The following table gives the calculated volume per atom and bulk modulus of 12 crystals that contain arsenic. The calculations were carried out with PET-OMAD-S in UPET 0.3.1.

| crystal | volume per atom (Å³) | bulk modulus (GPa) |
|---|---|---|
| AlIn2SbAs2 (I-4m2) | 28.24 | 51.4 |
| TaNb3As2N2 (Cm) | 13.81 | 222.1 |
| InAs (zinc blende) | 28.27 | 54.2 |
| Ga2In3As2P3 (Imm2) | 24.25 | 64.3 |
| Ga4As3N (P-43m) | 19.40 | 82.0 |
| TaAsP (Pmmn) | 15.27 | 150.9 |
| Nb5VAs2 (P-4m2) | 15.96 | 168.7 |
| Ga4In4Bi4Sb3As (R3m) | 32.37 | 40.6 |
| NbAs2PI2 (Imm2) | 26.38 | 20.3 |
| Al2Ga2InAs4P (Cm) | 23.24 | 65.0 |
| In5SbAs4 (Imm2) | 29.44 | 49.8 |
| Al5AsP4 (Cm) | 20.93 | 79.5 |

Crystals with a larger volume per atom tend to have a lower bulk modulus. The tendency does not hold for InAs and NbAs2PI2. Here InAs has the larger volume per atom (28.27 Å³, against 26.38 Å³ for NbAs2PI2), but its bulk modulus, 54.2 GPa, is higher than the 20.3 GPa found for NbAs2PI2. At one end of the range lies Ga4In4Bi4Sb3As, with a volume per atom of 32.37 Å³, and at the other end lies TaNb3As2N2, with a volume per atom of 13.81 Å³. The 3 crystals that contain antimony have a mean volume per atom of 30.02 Å³, while the mean for the remaining crystals is 20.83 Å³.